**Crystals that contain hydrogen compared by volume per atom and net spin moment per atom**

I run PBEsol calculations in VASP for 9 crystals that contain hydrogen, and the table shows the resulting volume per atom and net spin moment per atom. The mean atomic mass is taken from the formula, not from the calculations.

```
crystal          structure  mean atomic mass (u)  volume per atom (Å³)  net moment per atom (μB)
CeLu2H9              P-3m1                 41.59                 8.150                     0.086
FeHO2                 C2/c                 22.21                 8.553                     0.000
InFeH2O4              Amm2                 29.58                 9.785                     0.000
SrCeH6                R-3m                 29.22                 9.930                     0.018
NaMnH3    cubic perovskite                 16.19                10.075                     0.000
TbH2              fluorite                 53.65                11.584                     1.965
EuH2                  Pnma                 51.33                12.377                     2.333
EuH2                rutile                 51.33                16.092                     2.333
Rb3CrH6             I4/mmm                 31.44                16.668                     0.300
```

Crystals with a higher mean atomic mass mostly have a larger net spin moment per atom as well, though not without exception. Compare TbH2 with EuH2 (Pnma). The mean atomic mass is 53.65 u for TbH2 and 51.33 u for EuH2 (Pnma). The net spin moment per atom is 1.965 μB and 2.333 μB. So TbH2 has the higher mean atomic mass and yet the smaller net spin moment per atom.